### Table of calculated outward shift of the neighbours, defect formation energy and maximum shift of a host atom: point defects in crystals that contain hafnium

For 8 point defects in crystals that contain hafnium, the outward shift of the neighbours, defect formation energy and maximum shift of a host atom were calculated with PET-OMat-S+D3(BJ), using UPET 0.3.1. The results are given in the table below.

<table>
<tr><th>crystal</th><th>crystal structure</th><th>defect</th><th>mean outward shift of neighbours (Å)</th><th>defect formation energy (eV)</th><th>max. shift of a host atom (Å)</th></tr>
<tr><td>ZrHf3Se8</td><td>P2/m</td><td>Hf vacancy (site 3 of 3), cell of 23 atoms</td><td>-0.05</td><td>7.073</td><td>0.104</td></tr>
<tr><td>ZrHf2Se3S3</td><td>P3m1</td><td>Hf vacancy (next to 6 Se), cell of 35 atoms</td><td>-0.05</td><td>7.021</td><td>0.068</td></tr>
<tr><td>Zr2HfSe3S3</td><td>P3m1</td><td>Zr vacancy (site 1 of 2), cell of 35 atoms</td><td>0.17</td><td>6.490</td><td>1.010</td></tr>
<tr><td>HfS2</td><td>CdI2 type</td><td>S vacancy, cell of 26 atoms</td><td>0.23</td><td>3.651</td><td>0.233</td></tr>
<tr><td>Hf2TiS6</td><td>C2/m</td><td>S vacancy (next to 2 Hf and 1 Ti), cell of 26 atoms</td><td>0.28</td><td>3.046</td><td>0.296</td></tr>
<tr><td>ThCa2HfBr12</td><td>Pmm2</td><td>Br vacancy (site 1 of 8), cell of 31 atoms</td><td>0.25</td><td>2.321</td><td>0.256</td></tr>
<tr><td>SrHfCu10</td><td>P6/mmm</td><td>Cu vacancy (site 3 of 3), cell of 35 atoms</td><td>0.03</td><td>0.541</td><td>0.259</td></tr>
<tr><td>ZrHf3S8</td><td>C2/m</td><td>Zr-on-Hf antisite (site 1 of 2), cell of 24 atoms</td><td>0.02</td><td>0.111</td><td>0.018</td></tr>
</table>

In most cases, a larger maximum shift of a host atom goes together with a larger outward shift of the neighbours. Compare the Zr vacancy in Zr2HfSe3S3 and the Br vacancy in ThCa2HfBr12: the maximum shift of a host atom is larger for the Zr vacancy in Zr2HfSe3S3 (1.010 Å as opposed to 0.256 Å), yet the outward shift of the neighbours of the Zr vacancy in Zr2HfSe3S3 is smaller, at 0.17 Å against 0.25 Å. All defects considered here are neutral. Their energies refer to atoms exchanged with the pure elements.